The table below lists the energy above the bulk and density of states near the Fermi level of 17 sheets that contain tellurium, all calculated with LDA in SIESTA.

```
crystal             form  energy above the bulk (J/m²)  DOS within 0.2 eV of the Fermi level (states/eV per atom)
ZrTeSe          3 layers                          0.30                                                       0.23
GaIn2Te4    single layer                          0.31                                                       0.50
Sn2TeSeS2       2 layers                          0.31                                                       0.14
MoTe2           2 layers                          0.33                                                       0.29
HfTeSe          4 layers                          0.34                                                       0.21
HfTiTe2Se2      2 layers                          0.36                                                       0.27
HfTe2       single layer                          0.36                                                       0.29
TiPtTe2Se2      3 layers                          0.37                                                       0.27
HfPtTe2Se2      2 layers                          0.38                                                       0.28
TiGePTe2        2 layers                          0.39                                                       0.44
GeTeSe          4 layers                          0.39                                                       0.61
NbWTe4          4 layers                          0.44                                                       0.40
NiTe            2 layers                          0.65                                                       0.71
Pt2TeS          3 layers                          0.66                                                       0.52
PtTe            3 layers                          0.67                                                       0.48
Cu2TeS          2 layers                          0.73                                                       0.60
Ni2TeSe         3 layers                          0.77                                                       1.00
```

The density of states near the Fermi level is highest for Ni2TeSe, at 1.00 states/eV per atom, and lowest for Sn2TeSeS2, at 0.14 states/eV per atom. If we compare two crystals, the one with the higher density of states near the Fermi level will in most cases also have the higher energy above the bulk. GaIn2Te4 and HfPtTe2Se2 go against the tendency. Although the density of states near the Fermi level of GaIn2Te4 is higher (0.50 states/eV per atom versus 0.28 states/eV per atom), its energy above the bulk is lower than that of HfPtTe2Se2 (0.31 J/m² versus 0.38 J/m²). A further exception is found for GeTeSe and PtTe. The density of states near the Fermi level of GeTeSe is higher (0.61 states/eV per atom against 0.48 states/eV per atom), but its energy above the bulk of 0.39 J/m² is lower than the 0.67 J/m² of PtTe.